For 10 crystals of space group P-3m1, the density of states near the Fermi level and Fermi velocity were calculated with PBE. The calculations were performed with FLEUR, and the results are collected in the table. The structures used here were obtained from a previous relaxation with PBEsol. Unlike the other columns, the mean atomic mass is not obtained from the calculations but from the formula of each crystal.

```
crystal  mean atomic mass (u)  DOS within 0.2 eV of the Fermi level (states/eV per atom)  mean Fermi velocity (×10⁵ m/s)
AgAu2                  167.27                                                        0.3                            12.9
Al3Cu                   36.12                                                        0.3                            10.0
AuSn2Bi                160.84                                                        0.5                             9.4
InCu2Au                109.72                                                        0.3                             9.2
Al2Ni                   37.55                                                        0.4                             6.0
VWN2                    65.70                                                        0.5                             5.0
Nb2CN                   52.96                                                        0.4                             4.4
TiAl                    37.42                                                        0.8                             3.7
FeNiTe2                 92.43                                                        0.9                             3.0
CrFeBi2                131.45                                                        1.3                             2.7
```

Averaged over the 3 crystals that contain gold, the density of states near the Fermi level is 0.4 states/eV per atom. For the other crystals, the average is 0.7 states/eV per atom. Where the density of states near the Fermi level is higher, the Fermi velocity is mostly lower. Counter to this tendency, the Fermi velocity of AuSn2Bi (9.4 ×10⁵ m/s) is higher than that of Al2Ni (6.0 ×10⁵ m/s), even though the density of states near the Fermi level of AuSn2Bi is higher (0.5 states/eV per atom vs 0.4 states/eV per atom).